**Calculated density and mean nearest-neighbour distance of crystals of space group Pnma**

Calculations with PBE+D3(BJ) in VASP give the density and mean nearest-neighbour distance of the 17 crystals of space group Pnma listed in the table below. One column stands apart: the mean atomic mass is fixed by the formula and is not a result of the calculations.

| crystal | density (g/cm³) | mean nearest-neighbour distance (Å) | mean atomic mass (u) |
|---|---|---|---|
| HgO | 10.62 | 2.066 | 108 |
| P2S3 | 2.72 | 2.149 | 32 |
| P2Se3 | 4.57 | 2.329 | 60 |
| BiClO | 7.44 | 2.445 | 87 |
| AsSI | 4.91 | 2.508 | 78 |
| Sb2S3 | 4.82 | 2.545 | 68 |
| SbSCl | 4.25 | 2.613 | 63 |
| MoAsI | 7.44 | 2.620 | 99 |
| SbSBr | 4.97 | 2.656 | 78 |
| SbSI | 5.39 | 2.711 | 94 |
| BiSBr | 6.63 | 2.769 | 107 |
| Bi2Se3 | 7.92 | 2.813 | 131 |
| BiSI | 6.82 | 2.821 | 123 |
| BiSeBr | 6.97 | 2.863 | 123 |
| Bi2Te3 | 8.02 | 3.009 | 160 |
| K2Te3 | 4.21 | 3.110 | 92 |
| BaI2 | 5.26 | 3.490 | 130 |

A higher mean atomic mass mostly goes together with a higher density in this table, although some crystals depart from this. Exceptions exist, and BaI2 and BiClO provide one. Although BaI2 has the higher mean atomic mass of the two, 130 u against 87 u, its density of 5.26 g/cm³ is lower than that of BiClO, 7.44 g/cm³. The lower density of BaI2 compared with BiClO comes from the space its atoms occupy. The volume per atom is 41.17 Å³ for BaI2 and 19.38 Å³ for BiClO, and this outweighs the heavier atoms of BaI2, since density is mean atomic mass over volume per atom.